### Formation energy and minimum direct gap of crystals of space group Pmm2 that contain sulfur

Below are the calculated formation energy and minimum direct gap of 7 crystals of space group Pmm2 that contain sulfur. The calculations used rev-vdW-DF2 as implemented in VASP. The mean atomic mass is not a result of the calculations, but follows directly from the chemical formula.

```
crystal    mean atomic mass (u)  formation energy (eV/atom)  minimum direct gap (eV)
Pb4TeSe2S                 143.3                       -0.52                     0.15
Pb4TeSeS2                 137.4                       -0.49                     0.44
Sn4TeSeS2                  93.2                       -0.43                     0.40
Sn4Se3S                    93.0                       -0.49                     0.36
W3MoS8                     75.3                       -0.99                     1.45
Ge4TeSeS2                  70.2                       -0.20                     0.46
WMo3S8                     60.7                       -1.02                     1.45
```

In most pairs of crystals, the one with the larger minimum direct gap has the lower mean atomic mass. The comparison of Pb4TeSeS2 with Sn4Se3S runs against the tendency: the minimum direct gap of Pb4TeSeS2 is larger (0.44 eV against 0.36 eV), whereas its mean atomic mass is higher (137.4 u against 93.0 u). The mean minimum direct gap is 0.36 eV for the 4 crystals that contain tellurium and 1.09 eV for all other entries.